The values of defect formation energy and outward shift of the neighbours below were calculated, not measured. They cover 13 point defects in crystals that contain lithium and were obtained with PBEsol in SIESTA.

\begin{tabular}{lrrrr}
\hline
crystal & crystal structure & defect & defect formation energy (eV) & mean outward shift of neighbours (Å) \\
\hline
Li4AgF5 & C2/m & Li vacancy (6-fold site), cell of 29 atoms & 5.10 & 0.238 \\
Li2O & R-3m & Li vacancy, +1.6\% biaxial strain in the (111) plane, cell of 23 atoms & 0.83 & 0.093 \\
Li3Ag & Fm-3m & Li-on-Ag antisite, cell of 32 atoms & 0.13 & 0.070 \\
LiO & P-62m & Li vacancy (site 1 of 2), cell of 35 atoms & 3.43 & 0.067 \\
LiInO & P4/mmm & In-on-Li antisite, −1.5\% biaxial strain in the (001) plane, cell of 24 atoms & 1.48 & 0.047 \\
Li5BrCl4 & Immm & Li vacancy (site 3 of 3), cell of 29 atoms & 4.56 & 0.023 \\
LiZn2Au & Heusler & Au-on-Li antisite, cell of 32 atoms & 0.58 & 0.017 \\
Li2AuGe & F-43m & Au-on-Li antisite (next to 4 Ge and 4 Li), cell of 32 atoms & 0.95 & -0.002 \\
Li3Sb & Cu3Au type & Li vacancy (site 2 of 2), cell of 31 atoms & 1.14 & -0.020 \\
Li5Tl2 & R-3m & Li vacancy (site 2 of 3), cell of 27 atoms & 1.02 & -0.045 \\
Li3Bi & Fm-3m & Bi vacancy, cell of 31 atoms & 0.87 & -0.104 \\
Li5PCl2 & P2/m & Li vacancy (site 3 of 5), cell of 31 atoms & 1.69 & -0.149 \\
Li & bcc & Li vacancy, cell of 53 atoms & 0.58 & -0.200 \\
\hline
\end{tabular}

The defect formation energy and the outward shift of the neighbours show no clear relation in this table. Of all entries, the Li vacancy in Li4AgF5 has the highest defect formation energy (5.10 eV). The Li-on-Ag antisite in Li3Ag has the lowest (0.13 eV). We consider neutral defects only. Each energy assumes that atoms are exchanged with the pure elements.